## Elastic constant C12, volume per atom and elastic constant C11 of crystals of space group P4/mmm

This page collects the calculated elastic constant C12, volume per atom and elastic constant C11 of 14 crystals of space group P4/mmm, obtained with MACE-MPA-0 in MACE.

```json
[
  {"crystal": "Ti2GePbO6", "C12 (GPa)": 115.6, "volume per atom (Å³)": 12.192, "C11 (GPa)": 274},
  {"crystal": "Li6IClO2", "C12 (GPa)": 36.0, "volume per atom (Å³)": 13.398, "C11 (GPa)": 78},
  {"crystal": "Al6Ni5Rh", "C12 (GPa)": 148.5, "volume per atom (Å³)": 12.275, "C11 (GPa)": 233},
  {"crystal": "Ba2CaTa3O9", "C12 (GPa)": 99.7, "volume per atom (Å³)": 13.729, "C11 (GPa)": 318},
  {"crystal": "TaAlRu2", "C12 (GPa)": 174.1, "volume per atom (Å³)": 14.839, "C11 (GPa)": 449},
  {"crystal": "Hf2NiRu", "C12 (GPa)": 116.0, "volume per atom (Å³)": 16.650, "C11 (GPa)": 248},
  {"crystal": "La2GaCu", "C12 (GPa)": 34.0, "volume per atom (Å³)": 25.510, "C11 (GPa)": 68},
  {"crystal": "Fe4Co3Pd", "C12 (GPa)": 132.3, "volume per atom (Å³)": 12.294, "C11 (GPa)": 254},
  {"crystal": "NiPdSn4", "C12 (GPa)": 74.8, "volume per atom (Å³)": 22.472, "C11 (GPa)": 103},
  {"crystal": "Mg3Mn2Ni", "C12 (GPa)": 36.9, "volume per atom (Å³)": 16.165, "C11 (GPa)": 95},
  {"crystal": "Mg2SnPBr3", "C12 (GPa)": 19.6, "volume per atom (Å³)": 26.163, "C11 (GPa)": 82},
  {"crystal": "CsTlI2", "C12 (GPa)": 6.2, "volume per atom (Å³)": 44.545, "C11 (GPa)": 26},
  {"crystal": "SrAl2SnO6", "C12 (GPa)": 157.0, "volume per atom (Å³)": 10.858, "C11 (GPa)": 218},
  {"crystal": "CsGeI2Br", "C12 (GPa)": 7.7, "volume per atom (Å³)": 41.215, "C11 (GPa)": 44}
]
```

A higher elastic constant C12 tends to go with a higher elastic constant C11. SrAl2SnO6 goes against this: its elastic constant C12 is higher than that of Ba2CaTa3O9 (157.0 GPa against 99.7 GPa), yet its elastic constant C11 is lower (218 GPa against 318 GPa). Al6Ni5Rh and Ti2GePbO6 are another exception: Al6Ni5Rh has the higher elastic constant C12 (148.5 GPa against 115.6 GPa), but its elastic constant C11 is lower (233 GPa against 274 GPa). TaAlRu2 tops the table in elastic constant C11 with 449 GPa, while CsTlI2 is at the bottom with 26 GPa.